Here I collect 11 crystals of space group C2/m and give their formation energy, mean nearest-neighbour distance and density, each calculated with PBE using GPAW. With PBE, I expect the volumes to come out slightly too large and the densities correspondingly slightly too low.

| crystal | formation energy (eV/atom) | mean nearest-neighbour distance (Å) | density (g/cm³) |
|---|---|---|---|
| Nb6C5 | -0.706 | 2.14 | 7.65 |
| HfTa4NbC4 | -0.729 | 2.20 | 13.18 |
| Zr2Hf5N7 | -1.709 | 2.26 | 11.74 |
| Zr2Hf3C5 | -0.968 | 2.33 | 10.11 |
| MgZnGeSe4 | -0.461 | 2.48 | 4.64 |
| MgCu2SnSe4 | -0.411 | 2.60 | 5.78 |
| Pt2IrTe6 | -0.377 | 2.68 | 9.75 |
| W7Mo | -0.002 | 2.75 | 17.86 |
| In2Ag3Ge2 | 0.124 | 2.88 | 8.11 |
| Ge3Sn4 | 0.186 | 2.92 | 6.45 |
| ScHf3Al2Ga2 | -0.380 | 2.96 | 8.55 |

Crystals with a larger mean nearest-neighbour distance mostly have a higher formation energy as well. Compare Zr2Hf5N7 with Nb6C5. Although Zr2Hf5N7 has the larger mean nearest-neighbour distance, 2.26 Å against 2.14 Å, its formation energy of -1.709 eV/atom is lower than that of Nb6C5, -0.706 eV/atom. A further exception is ScHf3Al2Ga2. Its mean nearest-neighbour distance is larger than that of W7Mo (2.96 Å against 2.75 Å), yet its formation energy is lower (-0.380 eV/atom against -0.002 eV/atom). I find the largest mean nearest-neighbour distance for ScHf3Al2Ga2, 2.96 Å, and the smallest for Nb6C5, 2.14 Å.